### Calculated mean nearest-neighbour distance, static permittivity, electronic permittivity and minimum optical phonon frequency for crystals that contain chlorine

The table lists the mean nearest-neighbour distance, static permittivity, electronic permittivity and minimum optical phonon frequency of 7 crystals that contain chlorine, all calculated with PBE in VASP 6.6.1.

| crystal | mean nearest-neighbour distance (Å) | static relative permittivity | electronic relative permittivity | min. optical phonon at Γ (cm⁻¹) |
|---|---|---|---|---|
| LuBi2ClO4 (P4/mmm) | 2.41 | 26.6 | 5.445 | 53.3 |
| Li2BrCl (R-3m) | 2.64 | 17.1 | 3.198 | 80.2 |
| AlCl3 (R-3c) | 2.36 | 13.1 | 3.680 | 114.0 |
| Ba3CaCl8 (Pm-3m) | 3.05 | 10.7 | 2.945 | -41.0 |
| KNaCl2 (R-3m) | 2.97 | 6.3 | 2.392 | 104.4 |
| NaAg3Cl4 (P-43m) | 2.63 | 6.2 | 3.193 | 19.0 |
| LiAgCl2 (P3m1) | 2.44 | 5.9 | 3.028 | 42.6 |

The electronic permittivity and the mean nearest-neighbour distance largely run against each other: a higher electronic permittivity usually comes with a smaller mean nearest-neighbour distance. One exception is Li2BrCl, which has a higher electronic permittivity than LiAgCl2 (3.198 against 3.028) but a larger mean nearest-neighbour distance (2.64 Å against 2.44 Å). The largest mean nearest-neighbour distance belongs to Ba3CaCl8 (3.05 Å) and the smallest to AlCl3 (2.36 Å).

In the table of phonon frequencies, a negative entry stands for an imaginary frequency, and such a frequency tells us that the structure is not stable in this form.